Calculations with HSE03 in the unnamed code supplied the minimum direct gaps shown here for 9 crystals that contain silver. Structures used here were relaxed beforehand with PBE. Values of mean atomic mass follow from the formula alone.

```
crystal            minimum direct gap (eV)  mean atomic mass (u)
YAgO2 (P6_3/mmc)                       4.0                  57.2
ScAgO2 (P6_3/mmc)                      3.9                  46.2
CoAgO2 (P6_3/mmc)                      3.1                  49.7
GaAgO2 (P6_3/mmc)                      2.9                  52.4
AgBiO2 (P6_3/mmc)                      2.5                  87.2
LaAgO2 (I4_1/amd)                      2.5                  69.7
GaInAg2O4 (P-6m2)                      2.2                  58.0
CuAg3I4 (P-43m)                        2.2                 111.8
BaZrAg2Te4 (Cmm2)                      2.1                 119.3
```

- In general, a higher mean atomic mass goes with a smaller minimum direct gap in this table.
- For YAgO2 (mean atomic mass 57.2 u, minimum direct gap 4.0 eV) and CoAgO2 (mean atomic mass 49.7 u, minimum direct gap 3.1 eV), the tendency fails: the higher mean atomic mass belongs to YAgO2, yet its minimum direct gap is larger.
- AgBiO2 is another exception: its mean atomic mass is higher than that of GaInAg2O4 (87.2 u vs. 58.0 u), yet its minimum direct gap is larger (2.5 eV vs. 2.2 eV).
- Similar mean atomic mass need not mean similar minimum direct gap: YAgO2 (57.2 u, 4.0 eV) and GaInAg2O4 (58.0 u, 2.2 eV) show this.